Crystals that contain germanium: density of states near the Fermi level and Fermi velocity

I calculated the density of states near the Fermi level and Fermi velocity of 10 crystals that contain germanium with SCAN, using GPAW, and put the results in the table below. All geometries had been relaxed with PBEsol before I ran these calculations.

| crystal | DOS within 0.2 eV of the Fermi level (states/eV per atom) | mean Fermi velocity (×10⁵ m/s) |
|---|---|---|
| Ti2SiGe (C2/m) | 0.47 | 3.75 |
| HfTiGe2 (Amm2) | 0.40 | 4.44 |
| BeGeBi2 (P3m1) | 0.18 | 5.28 |
| Si2GeC (P3m1) | 0.23 | 5.37 |
| Ni2SiGe (Pmm2) | 0.28 | 6.12 |
| TiTaGe2 (Pmm2) | 0.41 | 6.23 |
| NbGe2B (R3m) | 0.30 | 7.17 |
| ZnGeTe2 (R-3m) | 0.29 | 7.94 |
| Si2GeC (R3m) | 0.22 | 8.35 |
| SiGe (I-4m2) | 0.34 | 13.89 |

In this set, the Fermi velocity and the density of states near the Fermi level don't seem to be connected in any obvious way.